Calculations with PBEsol in VASP give the gap between filled and empty levels and distance to the site's neighbours of 19 sulfur-doped crystals that contain selenium, collected in the table below.

| crystal | crystal structure | defect | gap between filled and empty levels (eV) | mean distance to neighbours (Å) |
|---|---|---|---|---|
| MgSe2O5 | Pbcn | S-doped, cell of 32 atoms | 2.893 | 1.5663 |
| MgSe | wurtzite | S-doped, cell of 36 atoms | 2.546 | 2.4695 |
| BeSe | zinc blende | S-doped, cell of 54 atoms | 2.459 | 2.1338 |
| PbPSe3 | P2_1/c | S-doped, cell of 40 atoms | 1.584 | 2.0274 |
| Ca4Te3Se | Pm-3m | S-doped, cell of 32 atoms | 1.459 | 3.0314 |
| K3SbSe4 | R3c | S-doped, cell of 32 atoms | 1.398 | 2.3539 |
| Ca2TeSe | P4/mmm | S-doped, cell of 32 atoms | 1.393 | 2.9725 |
| Ba2Bi2Se3O2 | C2/m | S-doped, cell of 27 atoms | 1.299 | 2.7904 |
| MgSc2Se4 | I4_1/amd | S-doped, cell of 28 atoms | 1.000 | 2.5556 |
| In2CdSe4 | P-42m | S-doped, cell of 28 atoms | 0.870 | 2.5071 |
| CdSe | wurtzite | S-doped, cell of 36 atoms | 0.551 | 2.5447 |
| Y2CdSe4 | I4_1/amd | S-doped, cell of 28 atoms | 0.500 | 2.6890 |
| GeSnTeSe | R3m | S-doped, cell of 28 atoms | 0.304 | 2.5179 |
| BaCu2Se2 | I4/mmm | S-doped, cell of 25 atoms | 0.285 | 2.3484 |
| HfTeSe | – | S-doped, sheet, cell of 36 atoms | 0.000 | 2.5105 |
| Zn3Cd2Te2Se3 | R3m | S-doped, cell of 30 atoms | 0.000 | 2.4110 |
| Ag2Se | P2_12_12_1 | S-doped, cell of 24 atoms | 0.000 | 2.5901 |
| Hg4Te3Se | P-43m | S-doped, cell of 32 atoms | 0.000 | 2.5982 |
| Al3CuAs2Se2 | P-4m2 | S-doped, cell of 32 atoms | 0.000 | 2.4342 |

Looking at distance to the site's neighbours alone, S-doped Ca4Te3Se leads with 3.0314 Å, and S-doped MgSe2O5 trails with 1.5663 Å. No clear pattern links distance to the site's neighbours and gap between filled and empty levels among these crystals.